In this section we turn to 9 crystals that contain silicon, whose Young's modulus and Grüneisen parameter were calculated with PET-OMAD-S using UPET and are set out in the table below. The mean atomic mass is listed alongside the calculated values, although it follows simply from the composition given by the formula.

```
crystal              Young's modulus (GPa)  Grüneisen parameter at 300 K  mean atomic mass (u)
Mg8Si3Ge (Pm-3m)                     95.23                          1.23                    29
SiS2 (Cc)                            42.80                          0.69                    31
Li4Al4SiGe3 (P-43m)                 108.72                          1.15                    32
CoNiSi4 (P4/mmm)                    205.91                          1.70                    38
Si7Sn (R3m)                         101.45                          0.28                    39
Al3Ru4Si (Im-3m)                    284.80                          2.00                    64
Si3Pb (Fmm2)                         66.35                          0.08                    73
RuOs3Si4 (Im-3m)                    333.64                          2.41                    98
YOs2Si2 (I4/mmm)                    201.58                          1.97                   105
```

The largest Grüneisen parameter in the table belongs to RuOs3Si4 and the smallest to Si3Pb, the two values being 2.41 and 0.08. The Young's modulus and the Grüneisen parameter tend to go together: where the Young's modulus is higher, the Grüneisen parameter is mostly larger as well. The tendency does not hold everywhere. Compared with Mg8Si3Ge, Li4Al4SiGe3 has the higher Young's modulus (108.72 GPa against 95.23 GPa) but a Grüneisen parameter that is smaller, 1.15 against 1.23.